Using SIESTA 5.4.2 and revPBE, we determined the density and elastic constant C11 of 7 crystals that contain mercury. The table summarizes these results.

| crystal | structure | density (g/cm³) | C11 (GPa) |
|---|---|---|---|
| K4HgAs2 | R-3m | 3.1 | 30.59 |
| Li3Hg | Fm-3m | 5.4 | 36.88 |
| CsHg4As3 | P4/mmm | 8.5 | 51.83 |
| HgS | rock salt | 9.0 | 112.01 |
| LaHg | CsCl type | 9.5 | 64.85 |
| HgO | zinc blende | 9.6 | 88.93 |
| LiHg | CsCl type | 9.6 | 60.45 |

Of the crystals listed, HgS had the highest elastic constant C11 (112.01 GPa) and K4HgAs2 the lowest (30.59 GPa). In general, a higher elastic constant C11 went together with a higher density, although not in every case. One deviation concerned HgS and LiHg. Although HgS had the higher elastic constant C11, with 112.01 GPa against 60.45 GPa, its density (9.0 g/cm³) was lower than that of LiHg (9.6 g/cm³). Calculations with revPBE generally overestimate volumes slightly, which leads to slightly low densities.